**Survey of crystals of space group P3m1 with respect to transverse speed of sound and maximum zone-centre phonon frequency without LO shift**

Listed below are 8 crystals of space group P3m1 together with their transverse speed of sound and maximum zone-centre phonon frequency without LO shift. Each value is the result of a PET-MAD-S 1.6+D3(BJ) calculation performed in UPET 0.3.1.

| crystal | transverse speed of sound (km/s) | max. phonon at Γ, no LO shift (cm⁻¹) |
|---|---|---|
| AlGaInN3 | 3.91 | 781 |
| Si2Ge2SnC | 3.39 | 749 |
| Al2BAsP2 | 4.32 | 664 |
| AlGaInP3 | 3.27 | 441 |
| AlGaInAs3 | 2.64 | 370 |
| AlGaInSb3 | 2.16 | 319 |
| Mg3SbP | 2.12 | 312 |
| Ga2InSbAs2 | 2.31 | 255 |

- There is a general tendency for the transverse speed of sound to be higher in crystals with a higher maximum zone-centre phonon frequency without LO shift.
- Not every pair follows the trend, however. AlGaInN3 has a higher maximum zone-centre phonon frequency without LO shift than Al2BAsP2, with 781 cm⁻¹ compared with 664 cm⁻¹, but its transverse speed of sound of 3.91 km/s is lower than the 4.32 km/s of Al2BAsP2.
- The 3 crystals that contain antimony have a mean transverse speed of sound of 2.20 km/s, compared with 3.51 km/s for the remaining ones.
- The transverse speed of sound ranges from 2.12 km/s for Mg3SbP to 4.32 km/s for Al2BAsP2.

It should be borne in mind that these calculations do not show whether every crystal listed can be made. Some are known only as hypothetical structures.